For 14 films that contain antimony, the band gap, work function, mean nearest-neighbour distance and density of states near the Fermi level were calculated with PBEsol, using the unnamed code, and are given in the following table.

| crystal | crystal structure | film | band gap (eV) | work function (eV) | mean nearest-neighbour distance (Å) | DOS within 0.2 eV of the Fermi level (states/eV per atom) |
|---|---|---|---|---|---|---|
| ThSb(001) | rock salt | 18.9 Å | 0.00 | 3.5 | 3.105 | 0.8 |
| GaInNi2Pd2Sb2(100) | – | 7 Å, Ga at the surface | 0.00 | 4.6 | 2.484 | 0.4 |
| Co2SbAs(010) | Cm | 5.5 Å | 0.00 | 4.7 | 2.312 | 1.1 |
| In3SbTe2(100) | Immm | 6.5 Å | 0.00 | 4.3 | 2.942 | 0.5 |
| ThSb2(100) | P4/nmm | 10.9 Å | 0.00 | 4.1 | 3.085 | 0.5 |
| NiSbS(001) | P2_13 | 11.7 Å | 0.00 | 4.7 | 2.352 | 0.4 |
| TiMnSb2(11-20) | – | 8 Å, Ti at the surface | 0.00 | 4.2 | 2.681 | 0.8 |
| GaInSb2(010) | Cm | 14.1 Å | 0.00 | 4.3 | 2.857 | 0.4 |
| SnSb2Te2S2(10-11) | R-3m | 10.6 Å | 0.00 | 4.4 | 2.703 | 0.2 |
| GaPd2Sb(100) | – | 7 Å, Sb at the surface | 0.00 | 4.6 | 2.517 | 0.4 |
| CoSbS(100) | Pmn2_1 | 9.0 Å | 0.00 | 4.8 | 2.232 | 0.7 |
| Cu3SbSe4(100) | I-42m | 8.4 Å | 0.00 | 5.0 | 2.368 | 0.7 |
| ScCuSb(101) | – | 7 Å, Cu at the surface | 0.00 | 4.4 | 2.599 | 0.4 |
| MnSb(11-20) | – | 8 Å, Mn at the surface | 0.00 | 4.4 | 2.651 | 0.7 |

The mean nearest-neighbour distance ranges from 2.232 Å for CoSbS(100) to 3.105 Å for ThSb(001). Crystals with a larger work function tend to have a smaller mean nearest-neighbour distance. A counterexample is provided by Cu3SbSe4(100) and Co2SbAs(010). The work function is 5.0 eV for Cu3SbSe4(100) and 4.7 eV for Co2SbAs(010), so that of Cu3SbSe4(100) is larger. The mean nearest-neighbour distance is 2.368 Å for Cu3SbSe4(100) and 2.312 Å for Co2SbAs(010), so that of Cu3SbSe4(100) is larger.